**Effective electron mass, band gap and effective hole mass for a set of crystals that contain cadmium**

I calculated effective electron mass, band gap and effective hole mass for 7 crystals that contain cadmium with WC, using GPAW. The results are collected in the table below. For the structures, I used those obtained earlier by relaxation with PBEsol. I derived the mean atomic mass from each formula. It is not a calculated result.

```
crystal            mean atomic mass (u)  electron mass (mₑ)  band gap (eV)  hole mass (mₑ)
Zn3Cd3SeS5 (P3m1)                  64.4               0.122           1.11            0.33
MgCd3Sn4O8 (P3m1)                  60.3               0.712           0.39            0.93
Zn3CdSeS3 (Pm)                     60.5               0.135           1.47            0.35
ZnGa4CdO8 (F-43m)                  41.8               0.211           1.98            2.00
NaCdHBr2 (Pmmm)                    59.2               0.375           1.45            0.78
Zn2Cd4Te3S3 (C2)                   88.3               0.075           0.54            0.18
CdGeO3 (R-3c)                      46.6               0.177           1.06            1.94
```

- The largest effective hole mass in the table belongs to ZnGa4CdO8 (2.00 mₑ), the smallest to Zn2Cd4Te3S3 (0.18 mₑ).
- On the whole, a larger effective hole mass goes with a lower mean atomic mass in this table.
- An exception is MgCd3Sn4O8: its effective hole mass (0.93 mₑ) is larger than that of NaCdHBr2 (0.78 mₑ), yet its mean atomic mass (60.3 u) is higher than that of NaCdHBr2 (59.2 u).
- I separated the 3 crystals that contain oxygen from the rest. Their mean effective hole mass is 1.62 mₑ, that of the rest 0.41 mₑ.

Measured band gaps are usually larger than those calculated with WC.